## Calculated mean nearest-neighbour distance, density and formation energy: crystals of space group I-4

Below are mean nearest-neighbour distance, density and formation energy for 7 crystals of space group I-4. The values were computed with PET-MAD-S 1.6+D3(BJ), using UPET 0.3.1. Unlike the other values, the mean atomic mass is not computed. It is derived from the formula.

```json
[
  {"crystal": "AlGa4Sb5", "mean nearest-neighbour distance (Å)": 2.6455, "mean atomic mass (u)": 91.47, "density (g/cm³)": 5.3, "formation energy (eV/atom)": -0.21},
  {"crystal": "AlGaAg2Te4", "mean nearest-neighbour distance (Å)": 2.6594, "mean atomic mass (u)": 102.86, "density (g/cm³)": 5.7, "formation energy (eV/atom)": -0.37},
  {"crystal": "MoSnS4", "mean nearest-neighbour distance (Å)": 2.2770, "mean atomic mass (u)": 57.15, "density (g/cm³)": 3.5, "formation energy (eV/atom)": -0.41},
  {"crystal": "AlGa4As5", "mean nearest-neighbour distance (Å)": 2.4423, "mean atomic mass (u)": 68.05, "density (g/cm³)": 5.0, "formation energy (eV/atom)": -0.47},
  {"crystal": "AlGa4P5", "mean nearest-neighbour distance (Å)": 2.3498, "mean atomic mass (u)": 46.07, "density (g/cm³)": 3.8, "formation energy (eV/atom)": -0.56},
  {"crystal": "Al5AsP4", "mean nearest-neighbour distance (Å)": 2.3691, "mean atomic mass (u)": 33.37, "density (g/cm³)": 2.7, "formation energy (eV/atom)": -0.69},
  {"crystal": "AlGa4N5", "mean nearest-neighbour distance (Å)": 1.9119, "mean atomic mass (u)": 37.59, "density (g/cm³)": 5.6, "formation energy (eV/atom)": -0.91}
]
```

Crystals with a higher mean atomic mass mostly have a larger mean nearest-neighbour distance as well. The tendency does not hold for MoSnS4 and Al5AsP4. Although the mean atomic mass of MoSnS4 (57.15 u) is higher than that of Al5AsP4 (33.37 u), its mean nearest-neighbour distance (2.2770 Å) is smaller than that of Al5AsP4 (2.3691 Å). The mean nearest-neighbour distance of AlGaAg2Te4, 2.6594 Å, is the largest in the table. That of AlGa4N5, 1.9119 Å, is the smallest.